### Minimum direct gaps in a set of crystals of space group P6_222

Calculations with HSE06@PBE, performed in GPAW, provide the minimum direct gaps of the 14 crystals of space group P6_222 tabulated below. The crystal structures had been relaxed with PBEsol beforehand. The mean atomic mass in the table is not a calculated result but follows directly from the chemical formula.

```
crystal	mean atomic mass (u)	minimum direct gap (eV)
CdTe	120	0.899
ZnTe	96	1.280
SiSe2	62	1.846
SnS2	61	1.869
GeS2	46	1.956
SiS2	31	3.131
SnO2	50	3.753
CaTeO4	39	4.221
CaSeO4	31	5.917
LuPO4	45	7.194
SiO2	20	7.645
CaSO4	23	7.698
CO2	15	8.777
BeF2	16	10.435
```

The minimum direct gap ranges from 0.899 eV for CdTe to 10.435 eV for BeF2. Ordering the crystals by mean atomic mass shows that the minimum direct gap mostly runs the other way. Those with a higher mean atomic mass usually have a smaller minimum direct gap. A counterexample is provided by LuPO4 and SiS2. The former has the higher mean atomic mass, 45 u as opposed to 31 u, but the larger minimum direct gap, 7.194 eV as opposed to 3.131 eV. Descending one group of the periodic table in the series SiS2 3.131 eV, GeS2 1.956 eV, SnS2 1.869 eV, the minimum direct gap decreases at every step.